For 10 crystals of three elements, the volume per atom, density and formation energy were calculated with PBE using the unnamed code. The results are tabulated below. The mean atomic mass was added from the formula and did not come from the calculations.

```json
[
  {"crystal": "Ga7Sb6N", "structure": "R3m", "mean atomic mass (u)": 88.0, "volume per atom (Å³)": 27.49, "density (g/cm³)": 5.3, "formation energy (eV/atom)": 0.01},
  {"crystal": "GeSnS2", "structure": "R-3m", "mean atomic mass (u)": 63.9, "volume per atom (Å³)": 22.48, "density (g/cm³)": 4.7, "formation energy (eV/atom)": -0.30},
  {"crystal": "KTaS3", "structure": "R3c", "mean atomic mass (u)": 63.2, "volume per atom (Å³)": 23.53, "density (g/cm³)": 4.5, "formation energy (eV/atom)": -1.02},
  {"crystal": "W2MoS9", "structure": "Cmmm", "mean atomic mass (u)": 62.7, "volume per atom (Å³)": 28.04, "density (g/cm³)": 3.7, "formation energy (eV/atom)": -0.06},
  {"crystal": "Al5Cu3Ru2", "structure": "P4/mmm", "mean atomic mass (u)": 52.8, "volume per atom (Å³)": 13.48, "density (g/cm³)": 6.5, "formation energy (eV/atom)": -0.42},
  {"crystal": "Zr4C3N", "structure": "Pm-3m", "mean atomic mass (u)": 51.9, "volume per atom (Å³)": 12.82, "density (g/cm³)": 6.7, "formation energy (eV/atom)": -1.17},
  {"crystal": "YGaN2", "structure": "P-4m2", "mean atomic mass (u)": 46.7, "volume per atom (Å³)": 14.95, "density (g/cm³)": 5.2, "formation energy (eV/atom)": -0.76},
  {"crystal": "BaNb2O6", "structure": "P-31m", "mean atomic mass (u)": 46.6, "volume per atom (Å³)": 15.91, "density (g/cm³)": 4.9, "formation energy (eV/atom)": -2.87},
  {"crystal": "Li6BiSb", "structure": "P-6m2", "mean atomic mass (u)": 46.5, "volume per atom (Å³)": 20.45, "density (g/cm³)": 3.8, "formation energy (eV/atom)": -0.59},
  {"crystal": "Si3GeO8", "structure": "Immm", "mean atomic mass (u)": 23.7, "volume per atom (Å³)": 8.46, "density (g/cm³)": 4.7, "formation energy (eV/atom)": -2.32}
]
```

The table showed a tendency for the formation energy to be higher in crystals whose mean atomic mass was higher. One case ran the other way: Zr4C3N, with the higher mean atomic mass (51.9 u against 46.5 u for Li6BiSb), had a formation energy of −1.17 eV/atom, lower than the −0.59 eV/atom of Li6BiSb. The formation energy was highest for Ga7Sb6N (0.01 eV/atom) and lowest for BaNb2O6 (−2.87 eV/atom). The mean atomic mass of BaNb2O6 (46.6 u) was close to that of Li6BiSb (46.5 u). Their formation energy still differed clearly, at −2.87 eV/atom against −0.59 eV/atom.

Compared with measurement, PBE usually gives slightly larger volumes and thus slightly smaller densities.